We consider 17 crystals of three elements. Their elastic constant C12, elastic constant C33 and elastic constant C11 were computed in GPAW at the PBEsol level and are listed below. The mean atomic mass depends only on the formula. It is therefore not an outcome of the calculations.

| crystal | C12 (GPa) | C33 (GPa) | C11 (GPa) | mean atomic mass (u) |
|---|---|---|---|---|
| CsMg4P3 (P4/mmm) | 16.18 | 44.9 | 89 | 40 |
| HfTiB2 (P4/mmm) | 190.41 | 425.1 | 292 | 62 |
| LuNbO4 (I4_1/amd) | 81.70 | 269.5 | 249 | 55 |
| BaLiP (P-62m) | 33.50 | 80.8 | 50 | 58 |
| ZnBeS2 (P6_3mc) | 58.08 | 188.3 | 143 | 35 |
| Al2PtW (P4/mmm) | 85.62 | 267.0 | 338 | 108 |
| ZnSiN2 (P3m1) | 127.89 | 399.9 | 322 | 30 |
| CdSiSb2 (I-42d) | 37.62 | 67.5 | 74 | 96 |
| AlCu2Pt (P-3m1) | 132.72 | 303.0 | 265 | 87 |
| Zn2TeS (P3m1) | 43.55 | 121.7 | 98 | 73 |
| ZnSnAs2 (I-42d) | 47.72 | 91.8 | 89 | 83 |
| SrLiAs (P-6m2) | 24.50 | 89.6 | 95 | 56 |
| InAg2Au (P-3m1) | 91.83 | 162.3 | 127 | 132 |
| ZrCdN2 (R-3m) | 119.78 | 280.6 | 392 | 58 |
| CdPtS2 (P4/mmm) | 135.04 | 237.2 | 184 | 93 |
| ScCuSe2 (R-3m) | 27.57 | 206.5 | 67 | 67 |
| AlCu2Ru (P-3m1) | 160.00 | 330.7 | 288 | 64 |

Among these crystals, the elastic constant C11 of ZrCdN2 is highest, namely 392 GPa. That of BaLiP is lowest, namely 50 GPa. The elastic constant C33 and the elastic constant C11 tend to rise together. Where the elastic constant C33 is higher, the elastic constant C11 is mostly higher too. Not every pair follows this. ScCuSe2 has an elastic constant C33 of 206.5 GPa, and SrLiAs one of 89.6 GPa. The elastic constant C11 of ScCuSe2 is lower, however, at 67 GPa compared with 95 GPa. Of the crystals listed, 3 contain aluminium. Their mean elastic constant C11 is 297 GPa. The mean for the remainder is 162 GPa.